## Results for crystals of space group R3m: density and volume per atom

The table below lists the density and volume per atom of 12 crystals of space group R3m, calculated with PBE in Quantum ESPRESSO. The mean atomic mass is obtained from the formula of each compound and is therefore not an outcome of the calculations.

| crystal | mean atomic mass (u) | density (g/cm³) | volume per atom (Å³) |
|---|---|---|---|
| Al4AsP2N | 32.4 | 2.9 | 18.8 |
| CuBS2 | 34.6 | 3.9 | 14.8 |
| GaAl3As4 | 56.3 | 4.0 | 23.6 |
| MgGeN2 | 31.2 | 4.2 | 12.3 |
| B4SbAsP2 | 37.7 | 4.5 | 13.9 |
| Sc4Al2InN7 | 31.9 | 4.9 | 10.8 |
| Be2Cd2Te3Se | 88.1 | 5.3 | 27.6 |
| ZnCuO2 | 40.2 | 5.6 | 12.0 |
| CdHgS2 | 94.3 | 5.9 | 26.4 |
| Ga2BiSb | 117.5 | 6.2 | 31.6 |
| Bi7Sb | 198.1 | 9.0 | 36.4 |
| V2MnCoBi2 | 105.6 | 9.9 | 17.6 |

Crystals with a larger volume per atom tend to have a higher mean atomic mass as well, although the relation is not strict. The trend does not hold for all pairs. The volume per atom of Al4AsP2N is larger than that of ZnCuO2 (18.8 Å³ against 12.0 Å³), but its mean atomic mass is lower (32.4 u against 40.2 u). GaAl3As4 and V2MnCoBi2 also depart from the tendency. The volume per atom of GaAl3As4 is larger (23.6 Å³ compared with 17.6 Å³), but its mean atomic mass is lower, at 56.3 u against 105.6 u for V2MnCoBi2. Separating out the 3 crystals that contain bismuth gives a mean volume per atom of 28.5 Å³ for this subset and 17.8 Å³ for the others. The volume per atom ranges from 10.8 Å³ for Sc4Al2InN7 to 36.4 Å³ for Bi7Sb. The results say nothing about whether every crystal listed can be produced. Some of them are known only from calculations.